# Films with (010) faces: surface energy and mean nearest-neighbour distance

This table lists the surface energy and mean nearest-neighbour distance of 15 films with (010) faces, as calculated with MACE-MPA-0 in MACE.

```
crystal          crystal structure    film  surface energy (J/m²)  mean nearest-neighbour distance (Å)
GeSnO4(010)                   Cmmm  13.3 Å                  1.016                                 1.96
VNi2(010)                     Immm   8.9 Å                  2.884                                 2.48
ZrNi(010)                     Cmcm   4.9 Å                  1.389                                 2.63
TiSi(010)                     Cmmm  12.4 Å                  1.224                                 2.61
Al2GaAs2P(010)                Imm2  11.9 Å                  0.649                                 2.40
W2Mo(010)                     Cmmm   9.5 Å                  3.679                                 2.69
TiGe2(010)                    Fddd   4.3 Å                  1.361                                 2.59
YWO4(010)                     Cmmm   3.4 Å                  0.930                                 2.06
NiCu3(010)                    C2/m   3.8 Å                  1.713                                 2.44
Al2GaInSb4(010)                 Cm  11.0 Å                  0.472                                 2.68
YTaSi2(010)                 Pmc2_1  15.9 Å                  1.587                                 2.58
Cu2AgSn(010)                P2_1/m   6.7 Å                  0.668                                 2.68
ZrTiO4(010)                     Pc  14.9 Å                  0.877                                 1.93
TaW2CN2(010)                  Amm2   4.4 Å                  2.175                                 2.08
Al3AsPN(010)                  Imm2   3.7 Å                  0.604                                 2.08
```

- Of all entries, W2Mo(010) has the highest surface energy, at 3.679 J/m², and Al2GaInSb4(010) the lowest, at 0.472 J/m².
- There is no clear link between surface energy and mean nearest-neighbour distance among these crystals.
- Of the crystals in the table, 3 contain tungsten. Their mean surface energy is 2.261 J/m², while the remaining ones average 1.204 J/m².